The longitudinal speed of sound, lattice parameter a and elastic constant C12 of crystals of the Cu3Au type

The table lists the longitudinal speed of sound, lattice parameter a and elastic constant C12 of 11 crystals of the Cu3Au type, calculated with PET-OMAD-S in UPET.

```
crystal  longitudinal speed of sound (km/s)  a (Å)  C12 (GPa)
YIn3                                   3.62  4.563         43
NaGe3                                  3.85  4.217         41
LiGa3                                  3.92  3.989         51
Ti3Hg                                  4.45  4.075        108
YPd3                                   4.58  4.056        108
HfIr3                                  4.78  3.922        203
ScPd3                                  4.83  3.946        120
AgMo3                                  5.62  3.946        205
Al3Cu                                  5.64  3.889         58
LaPd3                                  5.99  4.129        197
Ni3Si                                  6.85  3.462        185
```

In most cases, the longitudinal speed of sound is higher where the elastic constant C12 is higher. HfIr3 departs from this trend: its elastic constant C12 of 203 GPa exceeds the 58 GPa of Al3Cu, yet its longitudinal speed of sound of 4.78 km/s is lower than the 5.64 km/s of Al3Cu.

Ni3Si has the highest longitudinal speed of sound in the table at 6.85 km/s, while YIn3 has the lowest at 3.62 km/s. Going down the group for the varied element, the longitudinal speed of sound changes direction along the way (ScPd3 4.83 km/s, YPd3 4.58 km/s, LaPd3 5.99 km/s).